Computed effective electron mass and band gap of selected crystals that contain boron

We calculated the effective electron mass and band gap of 6 crystals that contain boron with PBE, using VASP. The results are collected in the table. Mind that the mean atomic mass is not calculated here. It is fixed by the chemical formula.

| crystal | structure | mean atomic mass (u) | electron mass (mₑ) | band gap (eV) |
|---|---|---|---|---|
| Ba3BAsO3 | P6_3/mmc | 68.2 | 0.843 | 1.51 |
| Ba2HgB2O6 | R-3m | 53.9 | 0.391 | 1.45 |
| GaInB2N4 | P3m1 | 32.8 | 0.312 | 0.89 |
| Al6GaBAs8 | P-42m | 52.6 | 0.171 | 0.73 |
| Al3Ga2BP6 | P3m1 | 34.8 | 0.198 | 0.61 |
| V3B3N8 | Pm | 21.2 | 1.023 | 0.32 |

If one sorts the crystals by mean atomic mass, the band gap mostly increases along with it: a higher mean atomic mass tends to come with a larger band gap. Compare Al6GaBAs8 with GaInB2N4. The mean atomic mass of Al6GaBAs8 is higher (52.6 u against 32.8 u), while its band gap is smaller (0.73 eV against 0.89 eV), contrary to the tendency. The band gap ranges from 0.32 eV for V3B3N8 to 1.51 eV for Ba3BAsO3.